Below are 14 crystals that contain titanium with their maximum atomic spin moment and volume per atom, each calculated with PBE using VASP.

\begin{tabular}{lrrr}
\hline
crystal & structure & max. spin moment of an atom (μB) & volume per atom (Å³) \\
\hline
Ti6V13Ga7 & R-3m & 0.0 & 14.86 \\
CaMgTi4O8 & Amm2 & 0.1 & 10.47 \\
TiCo6Si3Ge3 & P3m1 & 0.2 & 12.37 \\
TiMn2P12 & C2/c & 0.3 & 14.94 \\
CaTi4O8 & R-3m & 0.5 & 13.30 \\
TiAlRu & I4mm & 0.5 & 14.88 \\
YSc2TiO6 & R32 & 0.8 & 12.49 \\
TiF3 & ReO3 type & 0.9 & 15.40 \\
Hf2TiVO8 & Cm & 1.0 & 13.41 \\
Ti2Mn2GaC3 & P6\_3/mmc & 1.8 & 10.72 \\
Ti2MnB6 & R-3m & 2.3 & 8.34 \\
LuTiFe11C & Imm2 & 2.5 & 12.29 \\
TiMnSn & P321 & 2.8 & 17.06 \\
TiMn2Pd3 & P31m & 3.7 & 15.12 \\
\hline
\end{tabular}

The maximum atomic spin moment spans from 0.0 μB for Ti6V13Ga7 to 3.7 μB for TiMn2Pd3. In this table there is no clear relation between the volume per atom and the maximum atomic spin moment. With almost equal volume per atom (12.49 Å³ for YSc2TiO6, 12.29 Å³ for LuTiFe11C), these two still differ clearly in maximum atomic spin moment: 0.8 μB against 2.5 μB. PBE tends to give slightly larger volumes than measurements do, and hence slightly lower densities.